## Formation energy and volume per atom computed for crystals that contain hafnium

This file covers 10 crystals that contain hafnium. Their formation energy and volume per atom are results of calculations with OFR2 in VASP 6.6.1, not measured values.

| crystal | formation energy (eV/atom) | volume per atom (Å³) |
|---|---|---|
| ZrHfPb4 (P-1) | -0.0334 | 24.566 |
| HfTe (WC type) | -0.7588 | 22.856 |
| Hf2PbC (P6_3/mmc) | -0.7534 | 17.600 |
| ZrHf2N (Cmmm) | -1.0786 | 17.311 |
| Hf2Al3Pd (R-3m) | -0.6488 | 16.627 |
| Hf2Al3Ni (R-3m) | -0.5611 | 15.858 |
| Hf2TiMoN2 (Amm2) | -1.2113 | 13.548 |
| HfGeO4 (I4_1/amd) | -2.6897 | 11.487 |
| HfTi2TaN4 (Pmm2) | -1.7404 | 10.239 |
| HfTi2MoN4 (Pmm2) | -1.5660 | 10.043 |

ZrHfPb4 shows the highest formation energy in the set, -0.0334 eV/atom, while HfGeO4 shows the lowest, -2.6897 eV/atom. A higher formation energy goes, for most of the crystals, with a larger volume per atom. One case that departs from this is Hf2Al3Ni, whose formation energy of -0.5611 eV/atom exceeds the -0.7588 eV/atom of HfTe, while its volume per atom of 15.858 Å³ is smaller than the 22.856 Å³ of HfTe.